Computed density of states near the Fermi level and formation energy for crystals of space group P4/mmm that contain silver

Calculations with r2SCAN, carried out in VASP, provided the density of states near the Fermi level and formation energy of the 14 crystals of space group P4/mmm that contain silver given in the table. The column for the mean atomic mass contains no calculated results, since this quantity is determined by the formula.

\begin{tabular}{lrrr}
\hline
crystal & mean atomic mass (u) & DOS within 0.2 eV of the Fermi level (states/eV per atom) & formation energy (eV/atom) \\
\hline
InAgRe2 & 148.8 & 1.011 & 0.8626 \\
GaAgRe2 & 137.5 & 0.848 & 0.6735 \\
InAg2Au & 131.9 & 0.274 & -0.1116 \\
AlAgRe2 & 126.8 & 0.900 & 0.5267 \\
La2CuAg & 112.3 & 0.889 & -0.2003 \\
Zr4AgAu & 111.6 & 0.484 & -0.2882 \\
InAg & 111.3 & 0.319 & 0.0142 \\
LiLa2MgAg4 & 92.6 & 0.728 & -0.2210 \\
Al5Ag3 & 57.3 & 0.326 & 0.0497 \\
SrAgO2 & 56.9 & 0.153 & -1.7021 \\
Mg3Ag2P2Se & 53.7 & 0.366 & -0.5134 \\
ZnAgH2 & 43.8 & 0.157 & 0.4850 \\
LiAgO & 43.6 & 0.070 & -1.0314 \\
Ti4Al5Ag & 43.4 & 0.650 & -0.3837 \\
\hline
\end{tabular}

The highest formation energy in the table is found for InAgRe2, at 0.8626 eV/atom, and the lowest for SrAgO2, at -1.7021 eV/atom. In general, a higher formation energy is accompanied by a higher mean atomic mass.

One deviation from the trend is found when ZnAgH2 is compared with Zr4AgAu: with a higher formation energy (0.4850 eV/atom against -0.2882 eV/atom), ZnAgH2 nevertheless has a mean atomic mass that is lower (43.8 u against 111.6 u). When the crystals are divided according to whether they contain rhenium, the mean formation energy is 0.6876 eV/atom for the 3 that do and -0.3548 eV/atom for those that do not. A monotonic increase of the formation energy is found down the group in the series AlAgRe2 0.5267 eV/atom, GaAgRe2 0.6735 eV/atom, InAgRe2 0.8626 eV/atom.